**Results for crystals of space group I4/mmm that contain phosphorus: c-axis product of resistivity and mean free path and lattice parameter a**

Collected below are the c-axis product of resistivity and mean free path and lattice parameter a of 13 crystals of space group I4/mmm that contain phosphorus, obtained from PBEsol calculations carried out with the unnamed code.

```
crystal  c-axis product of resistivity and mean free path (×10⁻¹⁶ Ω m²)  a (Å)
Sc2PC2                                                            11.59   3.30
BaRu2P2                                                           28.21   4.01
LiMg2P2                                                           17.45   4.34
CaPd2P2                                                            9.38   4.11
SrRh2P2                                                           15.01   3.90
YNi2P2                                                            12.89   3.83
LiCd2P2                                                            6.87   4.21
CaRh2P2                                                           12.66   3.98
CaRu2P2                                                           13.51   4.03
LaNi2P2                                                           12.66   3.96
LaRu2P2                                                            8.32   4.02
BaRh2P2                                                           16.04   3.90
CaNi2P2                                                            9.87   3.86
```

No crystal in the table exceeds BaRu2P2 in c-axis product of resistivity and mean free path (28.21 ×10⁻¹⁶ Ω m²), and none falls below LiCd2P2 (6.87 ×10⁻¹⁶ Ω m²). Across these crystals, lattice parameter a and c-axis product of resistivity and mean free path appear to vary independently of one another. A clear trend appears in CaRh2P2 12.66 ×10⁻¹⁶ Ω m², SrRh2P2 15.01 ×10⁻¹⁶ Ω m², BaRh2P2 16.04 ×10⁻¹⁶ Ω m²: with each step down the group, the c-axis product of resistivity and mean free path increases.